Crystals of space group R3m, volume per atom and minimum direct gap

For 12 crystals of space group R3m, volume per atom and minimum direct gap were calculated with PW91 in SIESTA 5.4.2, and the table gives the results. Mean atomic mass needs no calculation and is derived from the formula.

```
crystal     mean atomic mass (u)  volume per atom (Å³)  minimum direct gap (eV)
LiNbO3                      29.6                12.653                     3.51
NaNbO3                      32.8                12.732                     3.19
KNbO3                       36.0                13.259                     3.03
Mg4CdS5                     37.0                24.037                     2.35
GaAlP2                      39.7                21.233                     1.70
B2PN                        16.7                 9.005                     1.34
ZnCdSe2                     83.9                26.817                     0.70
Cd4HgS5                     81.1                26.320                     0.66
Cd4Se3S                     89.8                28.849                     0.62
Mg3Hg2SeS4                  68.1                25.384                     0.52
AlInAs2                     72.9                26.809                     0.34
ZnGaTlO4                    57.6                12.899                     0.32
```

At the ends of the minimum direct gap range stand ZnGaTlO4, with 0.32 eV, and LiNbO3, with 3.51 eV. Minimum direct gap and mean atomic mass tend to move in opposite directions in this table. The tendency fails for ZnCdSe2 and ZnGaTlO4: minimum direct gap 0.70 eV against 0.32 eV, mean atomic mass 83.9 u against 57.6 u. The crystal with the larger minimum direct gap, ZnCdSe2, has the higher mean atomic mass. In the series LiNbO3 3.51 eV, NaNbO3 3.19 eV, KNbO3 3.03 eV, one element moves down its group and the minimum direct gap falls each time. Averaged over the 3 crystals that contain niobium, the minimum direct gap is 3.24 eV, against 0.95 eV for the rest.

Calculated with PW91, volumes usually exceed measured ones slightly, so densities are slightly underestimated.